### A table of mean nearest-neighbour distance and surface energy for films with (11-20) faces

In this example, the chgnet package and CHGNet 0.3.0 were used to calculate the mean nearest-neighbour distance and surface energy for 11 films with (11-20) faces, and the results are collected in the table below.

| crystal | crystal structure | film | mean nearest-neighbour distance (Å) | surface energy (J/m²) |
|---|---|---|---|---|
| Y2ZnNiO6(11-20) | R-3 | 10.9 Å | 1.980 | 0.650 |
| AlCo(11-20) | R-3m | 8.1 Å | 2.403 | 1.667 |
| YAlO3(11-20) | R-3c | 5.3 Å | 1.928 | 0.890 |
| Sc4CdPb(11-20) | P-6m2 | 5.0 Å | 3.050 | 0.644 |
| PtRh(11-20) | R-3m | 6.8 Å | 2.654 | 1.554 |
| AlBN2(11-20) | P3m1 | 5.7 Å | 1.541 | −0.028 |
| RbLaO2(11-20) | R-3m | 7.5 Å | 2.416 | 0.513 |
| CoAg(11-20) | WC type | 4.1 Å | 2.499 | 0.909 |
| RbSmTe2(11-20) | R-3m | 4.6 Å | 3.167 | 0.296 |
| FeCu(11-20) | R-3m | 7.4 Å | 2.464 | 1.439 |
| NiRu(11-20) | R-3m | 6.5 Å | 2.494 | 1.882 |

The highest surface energy belongs to NiRu(11-20), at 1.882 J/m². At the other end sits AlBN2(11-20), whose surface energy of −0.028 J/m² is the lowest in the table. A first guess might be that surface energy and mean nearest-neighbour distance go together, but in this table they show no clear relation. Two crystals, Y2ZnNiO6(11-20) and Sc4CdPb(11-20), have nearly equal surface energy (0.650 J/m², 0.644 J/m²). Their mean nearest-neighbour distance, on the other hand, is clearly different: 1.980 Å compared with 3.050 Å.